Table: volume per atom and elastic constant C33 of crystals that contain manganese

Each row of the table is one of 13 crystals that contain manganese. The columns hold volume per atom and elastic constant C33, and these were computed in the chgnet package with CHGNet 0.3.0.

| crystal | structure | volume per atom (Å³) | C33 (GPa) |
|---|---|---|---|
| MnNi2O3 | P-3m1 | 10.066 | 154 |
| Mn3Co2O5 | R-3m | 10.719 | 163 |
| Mn3SO6 | R-3 | 11.049 | 248 |
| Mn3SeO6 | R-3 | 11.818 | 160 |
| Ti2MnSnO6 | R3 | 11.866 | 138 |
| Sr2TiMnO6 | P4/mmm | 11.962 | 245 |
| MnIn2FeO6 | P-6m2 | 12.286 | 196 |
| ScMn2BiO6 | R3 | 12.293 | 129 |
| Sr2MnSiO6 | P-3m1 | 12.498 | 278 |
| Mn2InBiO6 | R3 | 12.598 | 108 |
| Sr2HfMnO6 | P4/mmm | 13.043 | 292 |
| Sr2ZrMnO6 | P4/mmm | 13.333 | 276 |
| Sr2MnPbO6 | P-3m1 | 15.317 | 136 |

Of all the crystals here, Sr2HfMnO6 has the highest elastic constant C33, with 292 GPa. The lowest elastic constant C33 is found for Mn2InBiO6, with 108 GPa. Put the elastic constant C33 column next to the volume per atom column and no pattern appears. In this set there is no clear link between them.